The table lists the minimum direct gaps of 7 crystals that contain lanthanum, calculated with G0W0@PBEsol in VASP. Before the property calculations, each structure was relaxed with r2SCAN. The mean atomic mass was obtained from the formula of each crystal, not calculated.

<table>
<tr><th>crystal</th><th>mean atomic mass (u)</th><th>minimum direct gap (eV)</th></tr>
<tr><td>LaNbO4 (I4_1/a)</td><td>49.3</td><td>6.1</td></tr>
<tr><td>LaAlO3 (Imma)</td><td>42.8</td><td>5.2</td></tr>
<tr><td>LaAl2BiO6 (P4/mmm)</td><td>49.8</td><td>4.6</td></tr>
<tr><td>LaNbO4 (Cmmm)</td><td>49.3</td><td>3.9</td></tr>
<tr><td>LaNbO4 (P-4m2)</td><td>49.3</td><td>3.3</td></tr>
<tr><td>LaNbS4 (I4_1/a)</td><td>60.0</td><td>2.3</td></tr>
<tr><td>LaNbSe4 (I4_1/a)</td><td>91.3</td><td>1.7</td></tr>
</table>

The minimum direct gap is largest for LaNbO4 (I4_1/a), at 6.1 eV, and smallest for LaNbSe4, at 1.7 eV. Across the table, a higher mean atomic mass generally occurs with a smaller minimum direct gap. Exceptions exist. One is LaAl2BiO6, whose mean atomic mass of 49.8 u is higher than the 49.3 u of LaNbO4 (P-4m2), while its minimum direct gap of 4.6 eV is larger than the 3.3 eV of LaNbO4 (P-4m2). Along LaNbO4 (I4_1/a) 6.1 eV, LaNbS4 2.3 eV, LaNbSe4 1.7 eV, where one element moves down its group, each step brings a drop in minimum direct gap.